Listed below are 6 crystals that contain aluminium together with their formation energy, Young's modulus and bulk modulus. These values were obtained from MACE-MPA-0+D3(BJ) calculations in MACE.

| crystal | structure | formation energy (eV/atom) | Young's modulus (GPa) | bulk modulus (GPa) |
|---|---|---|---|---|
| Al2GaAs3 | Imm2 | -0.39 | 94 | 84.3 |
| YAl2Cu3O6 | C2/m | -2.25 | 163 | 149.7 |
| Y7AlN8 | Cm | -1.64 | 137 | 115.7 |
| Al4Ga2As3P3 | Pm | -0.45 | 102 | 89.8 |
| Al5Sb2As3 | R3m | -0.26 | 78 | 73.8 |
| ScAl3O6 | Cm | -3.12 | 175 | 184.5 |

At -0.26 eV/atom, the formation energy of Al5Sb2As3 is the highest in this set. That of ScAl3O6, at -3.12 eV/atom, is the lowest. The order of the crystals by formation energy is the reverse of their order by Young's modulus in every position. A mean formation energy of -0.37 eV/atom is obtained for the 3 crystals that contain arsenic, against -2.34 eV/atom for all others.